Crystals that contain manganese compared by net spin moment per atom outside the frozen 4f shells and formation energy

The table lists the net spin moment per atom outside the frozen 4f shells and formation energy of 12 crystals that contain manganese, calculated with PBE in VASP.

| crystal | net moment per atom, without frozen 4f (μB) | formation energy (eV/atom) |
|---|---|---|
| Er6Mn23C (Fm-3m) | 0.521 | 0.004 |
| Pr2Mn3Ge (Ama2) | 0.000 | -0.040 |
| Tb4Mn7Bi6 (Im-3m) | 1.377 | -0.080 |
| Tb2Mn14Ga3C2 (P-1) | 0.000 | -0.129 |
| Tb2MnCrC4 (Pmmn) | 0.000 | -0.188 |
| Ho2Mn5C4 (Fmmm) | 0.400 | -0.221 |
| Dy2MnFe4Ge8 (P-3m1) | 0.151 | -0.240 |
| ErMn2Al8Ga2 (Cmcm) | 0.139 | -0.273 |
| TmMn2C2 (Fddd) | 0.075 | -0.302 |
| Dy6Mn7Al16 (I4/mmm) | 0.008 | -0.324 |
| DyMn4Si2 (P4_2/mnm) | 0.000 | -0.392 |
| Tb2Mn3Ni9As7 (P-6) | 0.440 | -0.556 |

Knowing the net spin moment per atom outside the frozen 4f shells of a crystal in this table says little about its formation energy.